Results for crystals of space group C2 that contain phosphorus: minimum optical phonon frequency and shear modulus

Listed below are 10 crystals of space group C2 that contain phosphorus with their minimum optical phonon frequency and shear modulus, as obtained from MACE-MPA-0 calculations in MACE.

| crystal | min. optical phonon at Γ (cm⁻¹) | shear modulus (GPa) |
|---|---|---|
| ZnAl2P2I2 | 44.5 | 12.6 |
| Cd2Ge2Sb3P | 31.7 | 12.7 |
| KInP2O7 | 33.5 | 13.0 |
| AlAgAs2P2 | 15.0 | 15.9 |
| AlCuSb2P2 | 36.3 | 20.6 |
| FeCuP2O7 | 70.0 | 29.9 |
| Al8Sb4As3P | 61.7 | 30.4 |
| GaWP | 75.0 | 68.7 |
| Nb8AsP7 | 108.9 | 106.4 |
| TaNb3P4 | 102.8 | 115.9 |

The shear modulus ranges from 12.6 GPa for ZnAl2P2I2 to 115.9 GPa for TaNb3P4. Crystals with a higher minimum optical phonon frequency tend to have a higher shear modulus as well. Against this tendency, the shear modulus of ZnAl2P2I2 (12.6 GPa) is lower than that of AlAgAs2P2 (15.9 GPa), even though the minimum optical phonon frequency of ZnAl2P2I2 (44.5 cm⁻¹) is higher than that of AlAgAs2P2 (15.0 cm⁻¹). The 4 crystals that contain aluminium have a mean shear modulus of 19.9 GPa, the remaining ones a mean of 57.8 GPa.

These calculations give no indication of whether every crystal listed can be made. Some of the crystals exist only on paper.